The table contains 9 crystals with the half-Heusler structure. For each crystal it shows the band gap, minimum optical phonon frequency, lattice parameter a and maximum zone-centre phonon frequency without LO shift, calculated with optB88-vdW in VASP 6.6.1.

```
crystal  band gap (eV)  min. optical phonon at Γ (cm⁻¹)  a (Å)  max. phonon at Γ, no LO shift (cm⁻¹)
TaNiSi             0.0                           226.49   5.67                                 293.1
NbNiSi             0.0                           248.10   5.67                                 290.6
HfAlCu             0.0                           205.46   5.99                                 282.6
TiPtSi             0.9                           246.67   5.90                                 280.7
ZrPtSi             1.3                           204.14   6.14                                 253.2
HfPtSi             1.3                           176.52   6.10                                 251.2
HfAlAu             0.7                           157.43   6.27                                 247.6
HfAlPd             0.0                           163.80   6.19                                 234.2
LiSnBi             0.0                            95.08   7.29                                 165.5
```

The table shows a tendency for the maximum zone-centre phonon frequency without LO shift to decrease as the lattice parameter a increases. Some crystals do not fit this tendency. HfAlCu and TiPtSi do not follow this tendency. HfAlCu has the larger lattice parameter a (5.99 Å against 5.90 Å), but its maximum zone-centre phonon frequency without LO shift is higher (282.6 cm⁻¹ against 280.7 cm⁻¹).

The 5 crystals that contain silicon have a mean maximum zone-centre phonon frequency without LO shift of 273.8 cm⁻¹. The mean for the other crystals is 232.5 cm⁻¹. Of all crystals in the table, TaNiSi has the highest maximum zone-centre phonon frequency without LO shift and LiSnBi the lowest. The series TiPtSi 280.7 cm⁻¹, ZrPtSi 253.2 cm⁻¹, HfPtSi 251.2 cm⁻¹ differs in one element only, which moves down a group of the periodic table. Along the series the maximum zone-centre phonon frequency without LO shift decreases at every step.